### Point defects in crystals that contain oxygen: change in volume per atom, substitution energy and distance to the site's neighbours

The data set covers 11 point defects in crystals that contain oxygen. Their change in volume per atom, substitution energy and distance to the site's neighbours are computed values, from PBE calculations run in VASP.

\begin{tabular}{lrrrrr}
\hline
crystal & crystal structure & defect & change in volume (\%) & substitution energy (eV) & mean distance to neighbours (Å) \\
\hline
Li2NbBiO6 & R3 & Mo-doped, cell of 40 atoms & 0.46 & 1.8 & 1.9620 \\
Mg2CdO3 & P-3m1 & N-doped, cell of 24 atoms & 0.72 & 5.1 & 2.2632 \\
CdAl2O4 & spinel & Li-doped, cell of 28 atoms & -3.03 & -0.2 & 2.0168 \\
CoCO3 & R-3c & Fe-doped, cell of 40 atoms & 0.36 & -0.4 & 2.1218 \\
HfSiO4 & I4\_1/amd & Sc-doped, cell of 36 atoms & 0.40 & 3.1 & 2.2376 \\
Mg3ZnO4 & Pm-3m & Ag-doped, cell of 32 atoms & 2.23 & 3.5 & 2.2725 \\
MgZn2O3 & P3m1 & Au-doped, cell of 36 atoms & 1.83 & 7.2 & 2.2628 \\
AlInCdO4 & Imma & Ga-doped, cell of 28 atoms & -1.18 & -0.2 & 1.9774 \\
BaO2 & I4/mmm & Sr-doped, cell of 24 atoms & -1.70 & 0.2 & 2.7159 \\
HfTiO4 & Pmma & Nb-doped, cell of 24 atoms & 1.59 & 1.3 & 2.0131 \\
Li2TaNbO6 & R-3 & Zr-doped, cell of 40 atoms & 1.41 & 1.4 & 2.0902 \\
\hline
\end{tabular}

On the whole, substitution energy and change in volume per atom rise together: where the substitution energy is higher, the change in volume per atom tends to be larger as well. One counter-example is Sc-doped HfSiO4, whose substitution energy of 3.1 eV is higher than the 1.3 eV of Nb-doped HfTiO4. Even so, its change in volume per atom is smaller, at 0.40 % compared with 1.59 %. Sr-doped BaO2 is a further exception: its substitution energy of 0.2 eV is higher than the -0.4 eV of Fe-doped CoCO3, yet its change in volume per atom of -1.70 % is smaller than that of Fe-doped CoCO3 (0.36 %). The mean substitution energy is 5.3 eV for the 3 crystals that contain magnesium and 0.9 eV for those that do not. Defect energies are given for neutral defects, with atoms exchanged with the pure elements.